## Table of density and volume per atom for crystals of space group Cm

The density and volume per atom in this table belong to 12 crystals of space group Cm and result from calculations with PET-MAD-S 1.6 in UPET. Note the difference in origin: the calculations give the other values, while the formula gives the mean atomic mass.

| crystal | mean atomic mass (u) | density (g/cm³) | volume per atom (Å³) |
|---|---|---|---|
| Cd5HgTe6 | 127 | 6.00 | 35.237 |
| Cd5Te4S | 110 | 5.54 | 33.108 |
| ZnCd2TeSe2 | 96 | 5.55 | 28.707 |
| AlIn3As4 | 84 | 5.17 | 26.920 |
| Cd5Se2S3 | 82 | 5.08 | 26.671 |
| AlB3As2P2 | 34 | 3.86 | 14.584 |
| Ti3Cr3S | 47 | 5.63 | 13.982 |
| Zr2HfTiO8 | 45 | 5.48 | 13.544 |
| TiWN | 82 | 11.30 | 12.038 |
| ScAlGaInO6 | 35 | 4.96 | 11.790 |
| SnC7 | 25 | 4.06 | 10.368 |
| B6AsN5 | 17 | 4.12 | 7.048 |

Cd5HgTe6 has the largest volume per atom in the table, 35.237 Å³, and B6AsN5 has the smallest, 7.048 Å³. You can see a tendency for the mean atomic mass to be higher where the volume per atom is larger. The tendency breaks for AlB3As2P2 and TiWN. With 14.584 Å³ against 12.038 Å³, the volume per atom of AlB3As2P2 is larger, yet its mean atomic mass (34 u) is lower than that of TiWN (82 u).